### Crystals that contain oxygen: minimum optical phonon frequency, effective electron mass and refractive index

The table lists the minimum optical phonon frequency, effective electron mass and refractive index of 9 crystals that contain oxygen, all calculated with PBEsol in the unnamed code.

| crystal | structure | min. optical phonon at Γ (cm⁻¹) | electron mass (mₑ) | long-wavelength refractive index |
|---|---|---|---|---|
| Ba2Cu2O3 | C2/m | 51.64 | 0.87 | 2.16 |
| ThTi2O6 | C2/c | 81.51 | 2.74 | 2.40 |
| LaLuAl2O6 | P4/mmm | −185.36 | 0.49 | 2.19 |
| LaCuO2 | R-3m | 114.18 | 0.73 | 2.23 |
| LaYV2O8 | I-4 | 114.84 | 1.99 | 2.24 |
| TiSnO3 | P2_1/m | 47.32 | 3.64 | 2.47 |
| HfSiSn2O8 | Cmmm | 64.25 | 0.29 | 2.12 |
| Na2H6SeSO10 | P1 | 56.31 | 0.87 | 1.53 |
| BaMgSO | Cmcm | 56.48 | 0.49 | 2.14 |

Among these crystals, TiSnO3 has the largest effective electron mass, at 3.64 mₑ, while HfSiSn2O8 has the smallest, at 0.29 mₑ. Where the refractive index is higher, the effective electron mass is usually larger too. With a refractive index of 2.19, LaLuAl2O6 exceeds Na2H6SeSO10 (1.53) in this respect, yet the effective electron mass of LaLuAl2O6, 0.49 mₑ, is smaller than that of Na2H6SeSO10, 0.87 mₑ. Negative entries in the phonon table stand for imaginary frequencies. Where one appears, the structure is not stable in the form considered.